## The longitudinal speed of sound and shear modulus of selected crystals that contain copper, as calculated

For 16 crystals that contain copper, we report the longitudinal speed of sound and shear modulus as obtained from calculations with SevenNet-0, run in SevenNet. Calculations of this kind do not show whether all of these crystals can actually be made, and some of them exist only on paper.

| crystal | structure | longitudinal speed of sound (km/s) | shear modulus (GPa) |
|---|---|---|---|
| NaNiCuS2 | P3m1 | 4.09 | 16.07 |
| CuRh | WC type | 5.12 | 56.02 |
| Al5Ni3CuRu | P4mm | 5.55 | 31.31 |
| ScAlCu2O4 | P312 | 6.66 | 52.96 |
| AlIn2Cu3O6 | C2/m | 5.63 | 36.55 |
| Al2CuPt | P3m1 | 4.14 | 21.53 |
| InCu2Sb | P-6m2 | 3.51 | 15.61 |
| Fe2NiCu | R-3m | 5.28 | 62.78 |
| BeCu3Te4 | P-43m | 3.26 | 3.32 |
| Al2CuAg | P-6m2 | 4.56 | 19.51 |
| NiCu2Ag | Cm | 4.34 | 31.00 |
| NiCu2PbS4 | I-4 | 3.74 | 10.28 |
| Al3CuAs2Se2 | P-4m2 | 5.01 | 27.34 |
| Al2CuIr | P3m1 | 4.28 | 34.14 |
| HfTiCu3 | P2_1/m | 4.27 | 26.12 |
| CoCu | WC type | 4.83 | 48.10 |

In general, the shear modulus follows the longitudinal speed of sound: where the longitudinal speed of sound is higher, the shear modulus is usually higher too. One departure from this trend is Al5Ni3CuRu: its longitudinal speed of sound of 5.55 km/s is higher than that of CoCu (4.83 km/s), yet its shear modulus, 31.31 GPa, is lower than the 48.10 GPa of CoCu. The same kind of departure appears when AlIn2Cu3O6 is compared with CuRh. The longitudinal speed of sound of AlIn2Cu3O6 is higher, at 5.63 km/s versus 5.12 km/s, while its shear modulus is lower, at 36.55 GPa versus 56.02 GPa. Splitting the table into the 7 crystals that contain aluminium and all others gives mean longitudinal speeds of sound of 5.12 km/s and 4.27 km/s, respectively. Of all entries, ScAlCu2O4 has the highest longitudinal speed of sound, at 6.66 km/s, while BeCu3Te4 has the lowest longitudinal speed of sound, at 3.26 km/s.